Crystals of three elements: mean nearest-neighbour distance, formation energy and density

Below are mean nearest-neighbour distance, formation energy and density for 12 crystals of three elements. Every value is a calculated result. The calculations used PET-MAD-S 1.6 and were run in UPET.

```
crystal	structure	mean nearest-neighbour distance (Å)	formation energy (eV/atom)	density (g/cm³)
Rb4ZnP2	R-3m	2.917	-0.5041	2.9
NaAlF4	Cmcm	1.879	-3.6296	3.0
Ti3Si3N8	Pm	1.784	-1.3546	3.4
CaZnF4	Cmmm	2.060	-3.3746	3.7
LaNbS4	C2/c	2.448	-1.6423	4.2
Sc2ZnSe4	spinel	2.531	-1.6521	4.7
In3As2P	C222	2.593	-0.3753	5.3
LuCuS2	P3m1	2.385	-1.5875	6.5
Zr3CN	R-3	2.274	-1.2620	6.7
CuAgSn8	C222	2.787	0.1429	7.5
Ag12Sn3Sb	Fmm2	2.952	0.0318	9.7
ZrTaC2	I4_1/amd	2.246	-0.9003	10.2
```

Of all crystals in the table, CuAgSn8 has the highest formation energy, with 0.1429 eV/atom. NaAlF4 has the lowest, with -3.6296 eV/atom. In this table, a higher formation energy tends to go with a larger mean nearest-neighbour distance. The tendency has exceptions. Compare ZrTaC2 with Sc2ZnSe4. The formation energy is -0.9003 eV/atom for ZrTaC2 and -1.6521 eV/atom for Sc2ZnSe4, so it is higher for ZrTaC2. The mean nearest-neighbour distance is 2.246 Å for ZrTaC2 and 2.531 Å for Sc2ZnSe4, which is smaller for ZrTaC2.